Calculations with SevenNet-l3i5, carried out in SevenNet 0.13.0, provide the volume per atom and elastic constant C12 of the 14 crystals of space group I4/mmm listed below.

<table>
<tr><th>crystal</th><th>volume per atom (Å³)</th><th>C12 (GPa)</th></tr>
<tr><td>In4Ni</td><td>22.61</td><td>51</td></tr>
<tr><td>La2AsO2</td><td>21.07</td><td>59</td></tr>
<tr><td>Cd4CCl4</td><td>20.42</td><td>70</td></tr>
<tr><td>Zn2CuO3</td><td>9.89</td><td>116</td></tr>
<tr><td>Au8Sn</td><td>18.78</td><td>116</td></tr>
<tr><td>Au</td><td>18.45</td><td>120</td></tr>
<tr><td>Ce2CuO4</td><td>13.46</td><td>139</td></tr>
<tr><td>TaIn2Ni</td><td>18.17</td><td>157</td></tr>
<tr><td>Al2Co2Cu</td><td>12.39</td><td>158</td></tr>
<tr><td>Zr4TaC5</td><td>12.77</td><td>173</td></tr>
<tr><td>Pd2BC2</td><td>10.97</td><td>181</td></tr>
<tr><td>Zr5CN4</td><td>12.48</td><td>196</td></tr>
<tr><td>CoNi3</td><td>10.84</td><td>197</td></tr>
<tr><td>LaMg2PO2</td><td>16.67</td><td>763</td></tr>
</table>

The highest elastic constant C12 in the table belongs to LaMg2PO2 (763 GPa). The lowest belongs to In4Ni (51 GPa). In general, crystals with a higher elastic constant C12 have a smaller volume per atom, although the relation is not strict. One exception is LaMg2PO2, compared with Zn2CuO3. Although the elastic constant C12 of LaMg2PO2 is higher (763 GPa against 116 GPa), its volume per atom (16.67 Å³) is larger than that of Zn2CuO3 (9.89 Å³). TaIn2Ni and Al2Co2Cu have almost equal elastic constants C12, 157 GPa and 158 GPa. Their volumes per atom, however, are clearly different: 18.17 Å³ and 12.39 Å³.